# Crystals that contain antimony: formation energies

Below are 7 crystals that contain antimony. Their formation energies come from calculations with PBEsol in Quantum ESPRESSO. The mean atomic mass is not a calculated result. It follows from the formula.

| crystal | structure | formation energy (eV/atom) | mean atomic mass (u) |
|---|---|---|---|
| In3Ag5Sb4 | Pmm2 | 0.0721 | 114.2 |
| AlGa4BSb6 | Cm | 0.0398 | 87.3 |
| MgGeSb2 | I-42d | -0.0378 | 85.1 |
| Ga7SbAs5P | R3m | -0.2762 | 72.5 |
| Sr3SbCl3 | Pm-3m | -1.9688 | 70.1 |
| Ge2BiSb3S8 | C222 | -0.2210 | 69.7 |
| Zn2SbAsO7 | C2/m | -1.3026 | 39.9 |

In the table, the formation energy ranges from -1.9688 eV/atom for Sr3SbCl3 to 0.0721 eV/atom for In3Ag5Sb4. So In3Ag5Sb4 has the highest formation energy and Sr3SbCl3 the lowest formation energy. There is a trend in the table. Crystals with a higher formation energy tend to have a higher mean atomic mass. An exception is Ge2BiSb3S8. Its formation energy is higher than that of Ga7SbAs5P, at -0.2210 eV/atom against -0.2762 eV/atom. Its mean atomic mass is lower, though, at 69.7 u against 72.5 u.